Values of distance to the site's neighbours and change in volume per atom for point defects in crystals that contain sulfur

For 12 point defects in crystals that contain sulfur, the table gives the distance to the site's neighbours and change in volume per atom as calculated with PET-MAD-S 1.6+D3(BJ) in UPET 0.3.1.

\begin{tabular}{lrrrr}
\hline
crystal & crystal structure & defect & mean distance to neighbours (Å) & change in volume (\%) \\
\hline
BiSb3Te3S3 & R3m & 16.7\% P & 2.6774 & -3.786 \\
Hf2PtSnS8 & P2/m & 12.5\% As & 2.7230 & -1.975 \\
HfSn3SeS7 & Pm & In-doped, cell of 24 atoms & 2.6295 & -0.597 \\
Sn3Se4S2 & P3m1 & Nb-doped, cell of 36 atoms & 2.5550 & -0.356 \\
In2SeS & R3m & 14.3\% Cl & 2.6758 & -0.099 \\
WTeS & R3m & As-doped, cell of 36 atoms & 2.5467 & 0.179 \\
WMoS4 & P-3m1 & Br-doped, cell of 48 atoms & 2.5934 & 0.478 \\
MoSeS & R3m & As-doped, −3\% biaxial strain in the (0001) plane, cell of 36 atoms & 2.5291 & 0.540 \\
TiS3 & P2\_1/m & Sc-doped, cell of 32 atoms & 2.6145 & 1.532 \\
PtSnS4 & P2/m & Br-doped, cell of 24 atoms & 2.7993 & 2.010 \\
GeSeS & P3m1 & Sb-doped, cell of 27 atoms & 2.6067 & 5.688 \\
MgZnCd2S4 & Pm & 25\% Cl, −1.2\% biaxial strain in the (001) plane & 2.6798 & 6.007 \\
\hline
\end{tabular}

The change in volume per atom ranges from -3.786 % for BiSb3Te3S3 with 16.7% P to 6.007 % for MgZnCd2S4 with 25% Cl. In this table, the change in volume per atom and the distance to the site's neighbours show no clear connection.